Calculations with PBEsol in VASP give the substitution energy, distance to the site's neighbours and change in volume per atom listed below for 11 zinc-doped crystals.

```
crystal	crystal structure	defect	substitution energy (eV)	mean distance to neighbours (Å)	change in volume (%)
ZrHg3	Cu3Au type	Zn-doped, cell of 32 atoms	1.56	3.086	-0.18
Ti2InN	P6_3/mmc	Zn-doped, cell of 32 atoms	0.09	2.978	-1.05
ZrAl3	I4/mmm	Zn-doped, cell of 32 atoms	0.20	2.884	-0.14
InAg3	Cu3Au type	Zn-doped, cell of 32 atoms	0.10	2.867	-1.12
Re	hcp	Zn-doped, cell of 36 atoms	0.93	2.746	-0.26
Ni8Si3Ge	Pm	Zn-doped, cell of 24 atoms	1.35	2.577	1.66
AlInSbAs	R3m	Zn-doped, cell of 28 atoms	0.75	2.561	-0.52
CdSe	zinc blende	Zn-doped, cell of 32 atoms	-0.14	2.464	-1.46
In2AsP	R3m	Zn-doped, cell of 28 atoms	0.51	2.422	-1.99
AlGaIn2P4	P3m1	Zn-doped, cell of 32 atoms	1.18	2.376	-0.52
Li3BN2	P4_2/mnm	Zn-doped, cell of 24 atoms	5.06	1.752	6.79
```

As a general tendency, the substitution energy is higher where the change in volume per atom is larger. An exception is found in Zn-doped ZrAl3 and Zn-doped AlGaIn2P4: although the change in volume per atom of Zn-doped ZrAl3 is larger (−0.14 % against −0.52 %), its substitution energy is lower than that of Zn-doped AlGaIn2P4 (0.20 eV against 1.18 eV). The substitution energy is highest for Zn-doped Li3BN2, at 5.06 eV, and lowest for Zn-doped CdSe, at −0.14 eV.